### Survey of films that contain lead: mean nearest-neighbour distance, band gap, electron affinity and surface energy

Each of the 14 films that contain lead in the table has its mean nearest-neighbour distance, band gap, electron affinity and surface energy from a calculation with PBE, run in GPAW.

| crystal | crystal structure | film | mean nearest-neighbour distance (Å) | band gap (eV) | electron affinity (eV) | surface energy (J/m²) |
|---|---|---|---|---|---|---|
| CsPbBr3(010) | Pnma | 9.3 Å | 3.0045 | 3.3 | 2.723 | 0.128 |
| Pb2SeS(110) | P4/mmm | 9.2 Å | 2.9427 | 0.7 | 3.699 | 0.234 |
| SnPbTeSe(11-20) | R3m | 8.9 Å | 2.8668 | 0.8 | 3.797 | 0.200 |
| PbSe(110) | rock salt | 4.4 Å | 2.8508 | 1.5 | 3.257 | 0.176 |
| Cs2PbCl6(111) | Fm-3m | 12.5 Å | 2.8293 | 1.6 | 5.371 | 0.051 |
| GePb(110) | zinc blende | 4.6 Å | 2.7636 | 0.3 | 3.999 | 0.407 |
| Pb5TeS4(010) | C2/m | 4.3 Å | 2.7559 | 1.6 | 3.178 | 0.153 |
| SnPb2TeS2(11-20) | P3m1 | 8.7 Å | 2.7558 | 1.0 | 3.469 | 0.183 |
| Ge2SnPb(11-20) | P3m1 | 4.5 Å | 2.6825 | 0.4 | 4.217 | 0.444 |
| GePbSe2(110) | P4/mmm | 6.0 Å | 2.6652 | 1.0 | 3.414 | 0.025 |
| MgPbSeS(11-20) | R3m | 6.1 Å | 2.5867 | 0.8 | 3.777 | 0.520 |
| GePb2C(11-20) | R3m | 4.1 Å | 2.3584 | 0.5 | 3.928 | 0.366 |
| PbSbBrO2(100) | I4mm | 3.9 Å | 2.3140 | 2.6 | 3.096 | 0.216 |
| Si2PbC3(100) | Imm2 | 9.8 Å | 1.9185 | 0.2 | 4.845 | 1.972 |

- The band gap ranges from 0.2 eV for Si2PbC3(100) to 3.3 eV for CsPbBr3(010).
- The surface energy and the band gap tend to move in opposite directions: a higher surface energy usually comes with a smaller band gap.
- The tendency does not hold for PbSbBrO2(100) and GePbSe2(110). The surface energy of PbSbBrO2(100) is higher (0.216 J/m² against 0.025 J/m²), but its band gap is larger (2.6 eV against 1.0 eV).
- Another exception: MgPbSeS(11-20) has a higher surface energy than GePb2C(11-20) (0.520 J/m² against 0.366 J/m²), yet its band gap is larger, 0.8 eV compared with 0.5 eV.
- Averaged over the 4 crystals that contain germanium, the band gap is 0.6 eV. For the remaining crystals it is 1.4 eV.